The following table gives the minimum direct gap and ionisation energy for 9 films that contain arsenic. These values come from optB88-vdW calculations carried out in CP2K. Structural relaxation had been carried out with PBEsol before the present calculations.

| crystal | crystal structure | film | minimum direct gap (eV) | ionisation energy (eV) |
|---|---|---|---|---|
| AlTlAsP(11-20) | P3m1 | 6.2 Å | 1.241 | 5.562 |
| Ga5As4P(11-20) | R3m | 4.0 Å | 1.845 | 5.396 |
| AlGa4As3P2(11-20) | R3m | 7.9 Å | 1.553 | 5.332 |
| Al2SbAs(11-20) | R3m | 8.4 Å | 1.351 | 5.312 |
| Ga3SbAs2(11-20) | P3m1 | 4.1 Å | 1.571 | 5.148 |
| AlInSbAs(11-20) | R3m | 8.6 Å | 1.111 | 5.036 |
| GaAs(10-10) | wurtzite | 13.8 Å | 0.720 | 4.992 |
| Ga3In2As5(11-20) | R3m | 6.2 Å | 0.663 | 4.982 |
| Sr2ZnAsP(100) | Cmc2_1 | 8.4 Å | 0.507 | 3.366 |

The minimum direct gap mostly increases together with the ionisation energy. The trend does not hold for AlTlAsP(11-20) and Ga3SbAs2(11-20). Although the ionisation energy of AlTlAsP(11-20) is higher (5.562 eV compared with 5.148 eV), its minimum direct gap is smaller, at 1.241 eV against 1.571 eV. The largest minimum direct gap in the set belongs to Ga5As4P(11-20), at 1.845 eV, while Sr2ZnAsP(100) has the smallest minimum direct gap, at 0.507 eV.